The table lists the bulk modulus and volume per atom of 10 crystals of space group P3m1. All values were calculated with MACE-MPA-0 in MACE 0.3.16.

```
crystal      bulk modulus (GPa)  volume per atom (Å³)
Al2InSb3                  46.44                 31.83
Sc3ZrGaIn                 71.10                 21.75
Al4B4Sb5As3               73.92                 21.74
AlGa4InP6                 79.24                 21.89
SnPb3C4                   87.17                 18.27
Mg3CdO4                  101.13                 13.25
NiPdGe                   126.18                 14.31
Al5InAsN5                141.74                 13.02
Zr2NbSiC4                153.00                 14.55
HfSiC2                   164.00                 13.21
```

- Of all entries, HfSiC2 has the highest bulk modulus: 164.00 GPa. At the other end is Al2InSb3, with 46.44 GPa.
- There is a negative tendency. Where the volume per atom is larger, the bulk modulus is mostly lower.
- Compare Zr2NbSiC4 and Mg3CdO4. The volume per atom of Zr2NbSiC4 is larger: 14.55 Å³ against 13.25 Å³. But its bulk modulus is higher: 153.00 GPa against 101.13 GPa.

These calculations do not show whether all of these crystals can be made. Some exist only on paper.